## Density of states at the Fermi level and formation energy of crystals of space group I4mm

Calculations with PBE in SIESTA give the density of states at the Fermi level and formation energy of the 8 crystals of space group I4mm listed in the table below. The mean atomic mass in the table is not a result of the calculations. It follows directly from the formula.

| crystal | DOS at the Fermi level (states/eV per atom) | formation energy (eV/atom) | mean atomic mass (u) |
|---|---|---|---|
| CoPtRuSi6 | 0.401 | −0.36 | 58.2 |
| TiCoRuSi6 | 0.479 | −0.31 | 41.8 |
| CoPdRuSi6 | 0.409 | −0.30 | 48.3 |
| La3ScIn4 | 1.034 | −0.45 | 115.1 |
| CoNiRu | 1.398 | 0.15 | 72.9 |
| FeCoNi | 1.204 | −0.01 | 57.8 |
| CoNiMo | 1.139 | 0.08 | 71.2 |
| WSnS5 | 0.471 | −0.15 | 66.1 |

The highest formation energy in the table belongs to CoNiRu (0.15 eV/atom), the lowest to La3ScIn4 (−0.45 eV/atom). Crystals with a higher density of states at the Fermi level tend to have a higher formation energy as well, though the rule is not without exceptions. Exceptions exist, and La3ScIn4 and CoPdRuSi6 provide one. Although La3ScIn4 has the higher density of states at the Fermi level of the two, 1.034 states/eV per atom against 0.409 states/eV per atom, its formation energy of −0.45 eV/atom is lower than that of CoPdRuSi6, −0.30 eV/atom. Among the 3 crystals that contain nickel, the mean formation energy is 0.07 eV/atom. The remaining crystals have a mean of −0.31 eV/atom. Calculations of this kind do not show whether all of these crystals can be made, and some of them exist only on paper.